For 8 point defects in crystals that contain hafnium, the gap between filled and empty levels, maximum shift of a host atom and outward shift of the neighbours were calculated with PBEsol in the unnamed plane-wave code. The results are listed in the table below.

```
crystal    crystal structure                                      defect  gap between filled and empty levels (eV)  max. shift of a host atom (Å)  mean outward shift of neighbours (Å)
ZrHfO4                 I-4m2         Hf-on-Zr antisite, cell of 30 atoms                                     4.096                           0.02                                 -0.01
HfTiPb2O6               P4mm                Hf vacancy, cell of 39 atoms                                     0.796                           1.63                                  0.15
HfWTe3S                    –          W vacancy, sheet, cell of 35 atoms                                     0.000                           0.37                                 -0.01
Ba2ZrHfO6             P4/mmm  O vacancy (next to 2 Hf), cell of 29 atoms                                     0.093                           0.07                                  0.01
Ba2HfTiO6              Fm-3m                Ba vacancy, cell of 39 atoms                                     0.000                           0.07                                  0.07
HfGeO4                I4_1/a                Hf vacancy, cell of 23 atoms                                     0.000                           0.49                                  0.21
Hf2SiSnO8              I-4m2         Hf-on-Sn antisite, cell of 48 atoms                                     3.634                           0.05                                  0.00
ZrHf3O8                P-4m2  Hf vacancy (site 2 of 2), cell of 47 atoms                                     0.092                           0.18                                  0.10
```

As a rule, a larger outward shift of the neighbours goes with a larger maximum shift of a host atom, though not in every case. The tendency does not hold for the O vacancy in Ba2ZrHfO6 and the W vacancy in HfWTe3S. The outward shift of the neighbours of the O vacancy in Ba2ZrHfO6, 0.01 Å, is larger than that of the W vacancy in HfWTe3S, -0.01 Å, but its maximum shift of a host atom, 0.07 Å, is smaller than the 0.37 Å of the W vacancy in HfWTe3S. The maximum shift of a host atom is largest for the Hf vacancy in HfTiPb2O6 (1.63 Å) and smallest for the Hf-on-Zr antisite in ZrHfO4 (0.02 Å).